## Quasiparticle mass enhancement and maximum lasting d-shell moment of crystals of space group P-3m1

Below you'll find quasiparticle mass enhancement and maximum lasting d-shell moment for 15 crystals of space group P-3m1. These are calculated values. I used w2dynamics with PBEsol+DMFT. The structures were relaxed first, with r2SCAN. These calculations used them as they were. The DMFT results are for the paramagnetic state at 600 K. The mean atomic mass column comes straight from the formula, not from the calculations.

```
crystal      mean atomic mass (u)  mass enhancement  max. lasting moment of a d shell (μB)
HfMo2C3                        68             1.105                                   0.11
ZrNbC2                         52             1.040                                   0.08
Ti2VC3                         30             1.127                                   0.13
Nb2VC3                         45             1.143                                   0.18
AlCo2Si2                       40             1.184                                   0.05
Ba3TiTa2O9                     64             1.367                                   0.41
AlGa2Co2                       57             1.402                                   0.20
Ti3PO2                         34             1.399                                   0.39
TiAlWC                         68             1.044                                   0.04
Ba3CaRu2Se9                    91             1.077                                   0.23
Zr2Nb4C3                       66             1.053                                   0.10
Mg2CrMoN4                      32             1.361                                   0.17
Al3NiRh2                       58             1.174                                   0.12
Al3Rh2                         57             1.043                                   0.03
Zr2RuN3                        54             1.020                                   0.00
```

Of all these crystals, Ba3TiTa2O9 has the largest maximum lasting d-shell moment and Zr2RuN3 the smallest. The values are 0.41 μB and 0.00 μB. There is a rough trend. A larger quasiparticle mass enhancement mostly comes with a larger maximum lasting d-shell moment. Ba3CaRu2Se9 and AlCo2Si2 are a counterexample. With 1.184 against 1.077, AlCo2Si2 has the larger quasiparticle mass enhancement. But its maximum lasting d-shell moment is smaller: 0.05 μB, against 0.23 μB for Ba3CaRu2Se9. I split the table. The 4 crystals that contain titanium average 0.24 μB in maximum lasting d-shell moment. The remaining ones average 0.12 μB. For Ti3PO2 the quasiparticle mass enhancement is 1.399, for AlGa2Co2 it is 1.402, so nearly the same. The maximum lasting d-shell moment is 0.39 μB for Ti3PO2 but 0.20 μB for AlGa2Co2.

Calculations like these cannot show that every crystal here can be made. Some of them are only known on paper.